Computed minimum direct gap, ionisation energy and electron affinity across films with (110) faces

The values below are minimum direct gap, ionisation energy and electron affinity of 6 films with (110) faces, computed with PBE+D3(BJ) as implemented in VASP. A prior relaxation with r2SCAN provided the crystal structures for these calculations.

```
crystal	crystal structure	film	minimum direct gap (eV)	ionisation energy (eV)	electron affinity (eV)
AlP(110)	zinc blende	13.5 Å	1.4	5.678	4.6
CuPN2(110)	I-42d	9.3 Å	1.7	5.519	4.0
NaLiSiH6(110)	F-43m	7.5 Å	1.7	4.587	2.9
Li2SiO3(110)	Cmc2_1	4.6 Å	4.2	6.454	2.4
Sr2SeS(110)	P4/mmm	9.3 Å	2.5	4.510	2.1
H4BrN(110)	P-43m	5.6 Å	3.8	5.673	1.9
```

Of all entries, Li2SiO3(110) has the highest ionisation energy, 6.454 eV, and Sr2SeS(110) the lowest, 4.510 eV. Across the table, knowing the minimum direct gap of a crystal says little about its ionisation energy.